Computed distance to the site's neighbours, change in volume per atom and substitution energy of point defects in crystals that contain tellurium

For this part of the report, 10 point defects in crystals that contain tellurium were calculated with rev-vdW-DF2 in Quantum ESPRESSO, and their distance to the site's neighbours, change in volume per atom and substitution energy are given in the table.

```
crystal      crystal structure                      defect  mean distance to neighbours (Å)  change in volume (%)  substitution energy (eV)
NbWTe4                   P-6m2  Bi-doped, cell of 24 atoms                             3.01                  −0.1                     1.200
ZrWTe3Se                  P3m1  Sb-doped, cell of 24 atoms                             2.96                   1.2                     3.415
WMoTe4                   P-6m2  Ta-doped, cell of 24 atoms                             2.77                   0.2                    −0.173
WMoTe3S                  P-3m1  Sb-doped, cell of 36 atoms                             2.77                  −0.6                     1.037
GaGe2SbTe5                P3m1  Mg-doped, cell of 36 atoms                             2.95                   0.7                    −1.101
GeSb2Te2Se2                R3m  Cd-doped, cell of 28 atoms                             2.87                  −1.3                    −0.463
WMoTe2SeS                 P3m1  As-doped, cell of 24 atoms                             2.53                  −1.0                     1.313
Mo2Te2SeS                 P3m1  Bi-doped, cell of 24 atoms                             3.11                   4.9                     3.699
GeBiSbTe4                  R3m  Ga-doped, cell of 28 atoms                             2.86                  −0.5                    −0.128
W4Te7Se                   P3m1  Sb-doped, cell of 36 atoms                             2.90                   2.7                     2.420
```

- I found that a larger distance to the site's neighbours usually went together with a larger change in volume per atom.
- Bi-doped NbWTe4 and Sb-doped W4Te7Se went against this. With 3.01 Å, Bi-doped NbWTe4 had a larger distance to the site's neighbours than Sb-doped W4Te7Se, which had 2.90 Å. Even so, the change in volume per atom of Bi-doped NbWTe4, −0.1 %, was smaller than that of Sb-doped W4Te7Se, 2.7 %.
- Another exception was Cd-doped GeSb2Te2Se2 compared with Ta-doped WMoTe4. With 2.87 Å, Cd-doped GeSb2Te2Se2 had the larger distance to the site's neighbours (against 2.77 Å for Ta-doped WMoTe4), yet we obtained a smaller change in volume per atom for Cd-doped GeSb2Te2Se2, −1.3 % against 0.2 %.
- Bi-doped Mo2Te2SeS had the largest change in volume per atom of all the crystals, 4.9 %, whereas the change in volume per atom of Cd-doped GeSb2Te2Se2 was the smallest, −1.3 %.

Only neutral defects were considered, with energies given relative to exchanging atoms with the pure elements.